Crystals of space group P-4m2: degree of spin polarisation near the Fermi level and formation energy

This table contains 11 crystals of space group P-4m2. Their degree of spin polarisation near the Fermi level and formation energy were computed with PBEsol in VASP.

| crystal | degree of spin polarisation (%) | formation energy (eV/atom) |
|---|---|---|
| CrCuTe2 | 99.5 | 0.12 |
| TiNbO4 | 84.0 | −2.79 |
| CeIn3Hg2Rh | 54.9 | −0.35 |
| Ca2ZrMnBi4 | 54.9 | −0.39 |
| Mn2NCl | 52.5 | −0.24 |
| Fe2Co3Cu3 | 51.2 | 0.11 |
| CeIn3Ag2Rh | 47.6 | −0.18 |
| Nb2Co3Pt3 | 42.2 | −0.43 |
| Mn2Au3Ir3 | 41.8 | 0.09 |
| TiAl3Co3W | 23.4 | −0.20 |
| Mn3Ga2Co3 | 19.4 | −0.07 |

Among the crystals listed, CrCuTe2 has the highest formation energy, at 0.12 eV/atom, and TiNbO4 the lowest, at −2.79 eV/atom. No clear relation between the degree of spin polarisation near the Fermi level and the formation energy is apparent in this table.